Crystals that contain sulfur: Fermi velocity and mean nearest-neighbour distance

The following table gives the Fermi velocity and mean nearest-neighbour distance for 6 crystals that contain sulfur. The values are results of PBE+D4 calculations run in CP2K.

```
crystal  structure  mean Fermi velocity (×10⁵ m/s)  mean nearest-neighbour distance (Å)
LaS      rock salt                            8.38                               2.9195
GaS      NiAs type                            7.40                               2.6145
GaS      rock salt                            8.86                               2.5987
BiS3           R3m                            3.96                               2.5822
CuS       P4_2/mmc                            6.28                               2.2867
CaCuSO        Pmmm                            6.25                               2.2512
```

Crystals with a larger mean nearest-neighbour distance tend to have a higher Fermi velocity as well, although the relation is not strict. The trend does not hold for all pairs. The mean nearest-neighbour distance of LaS is larger than that of GaS (rock salt) (2.9195 Å against 2.5987 Å), but its Fermi velocity is lower (8.38 ×10⁵ m/s against 8.86 ×10⁵ m/s). Although the mean nearest-neighbour distance of GaS (rock salt) (2.5987 Å) is close to that of BiS3 (2.5822 Å), the two differ clearly in Fermi velocity, with 8.86 ×10⁵ m/s against 3.96 ×10⁵ m/s. The mean nearest-neighbour distance ranges from 2.2512 Å for CaCuSO to 2.9195 Å for LaS.